This table holds density, volume per atom and minimum direct gap of 11 crystals of space group C2/c. None of it is measured. I calculated everything with HSE06 in the unnamed plane-wave code. The mean atomic mass is not a calculated result. It follows from the formula.

```
crystal  density (g/cm³)  volume per atom (Å³)  mean atomic mass (u)  minimum direct gap (eV)
Sc2AlN3             4.24                10.364                    26                      2.8
YTaO4               7.56                12.217                    56                      5.9
BiO2                9.17                14.543                    80                      2.7
LaNbO4              5.87                13.943                    49                      5.5
Sc2InN3             5.83                11.709                    41                      2.6
Ta2Se5              7.24                24.794                   108                      0.5
AuSbTe              8.72                28.325                   149                      0.9
Ta2O5               8.73                12.012                    63                      4.9
BaTiS4              3.11                27.870                    52                      2.5
Sc2GaN3             5.21                10.712                    34                      2.6
LaBiO4              7.75                14.711                    69                      2.7
```

Of all entries, BiO2 has the highest density (9.17 g/cm³) and BaTiS4 the lowest (3.11 g/cm³). A higher mean atomic mass tends to go with a higher density, though not in every case. One exception: Ta2Se5 has a higher mean atomic mass than Ta2O5, 108 u against 63 u, but its density is lower, 7.24 g/cm³ against 8.73 g/cm³. The heavier atoms of Ta2Se5 do not make it the denser of the two. Its volume per atom is 24.794 Å³, compared with 12.012 Å³ for Ta2O5, and this larger volume is what lowers its density.